Listed here are 16 crystals of space group C2/m with their density, effective electron mass, band gap and shear modulus. I obtained every value from PBEsol calculations run in the unnamed code.

```
crystal      density (g/cm³)  electron mass (mₑ)  band gap (eV)  shear modulus (GPa)
In2IBr                  5.56               0.179          0.827                  9.8
Mg2ZnCdO4               5.74               0.210          0.696                 78.8
YSc3Al2N6               4.59               0.221          0.399                138.9
Sc3Al2GaN6              4.70               0.229          0.691                162.2
SiGe3O8                 5.74               0.287          2.245                148.4
Na2Ag3Cl5               4.36               0.315          1.590                 11.2
Na2HfZnO4               6.38               0.364          2.862                 57.3
ScInN2                  6.57               0.442          1.438                115.1
Si3GeO8                 4.79               0.442          3.863                186.6
Rb5KF6                  3.74               0.476          5.689                 14.9
HfGeO4                  6.82               0.483          3.441                 33.3
ScGa2Cu3O6              5.70               0.581          1.468                 53.8
Cs2LiGaH4F2             4.03               0.591          2.334                 13.1
ScAl2Cu3O6              4.97               0.681          2.111                 67.9
Ti3Pb2O8                6.48               1.279          1.547                 40.5
Mg4NiO5                 4.24               2.541          1.419                117.4
```

Sorting by band gap does not bring the shear modulus into any clear order.